Here we collect calculated formation energy, density and volume per atom for 7 crystals that contain tantalum. The calculations used PET-OMat-S and were run in UPET 0.3.1. Keep in mind that the mean atomic mass is taken from the formula and is not an outcome of the calculations.

```
crystal    structure  formation energy (eV/atom)  density (g/cm³)  mean atomic mass (u)  volume per atom (Å³)
Ta3Be2        P4/mbm                       -0.18             13.2                   112                 14.16
Ta2N3          P-3m1                       -0.82             12.7                    81                 10.52
TaMo2         I4/mmm                       -0.16             12.5                   124                 16.50
TaNbN2          P2/m                       -0.94             11.4                    75                 11.01
TaCrMo4N6       P3m1                       -0.57              9.7                    58                  9.97
TaVC2            R3m                        0.02              8.3                    64                 12.85
TaNb4P5         R-3m                       -0.56              7.1                    71                 16.52
```

The mean atomic mass and the density tend to go together in this table: a higher mean atomic mass usually comes with a higher density. TaNb4P5 and TaCrMo4N6 go against this trend. TaNb4P5 has the higher mean atomic mass of the two (71 u against 58 u), yet its density (7.1 g/cm³) is lower than that of TaCrMo4N6 (9.7 g/cm³). The heavier atoms of TaNb4P5 would by themselves raise its density. What makes TaNb4P5 less dense than TaCrMo4N6 is the space each atom occupies: 16.52 Å³ in TaNb4P5, against 9.97 Å³ in TaCrMo4N6. The density ranges from 7.1 g/cm³ for TaNb4P5 to 13.2 g/cm³ for Ta3Be2.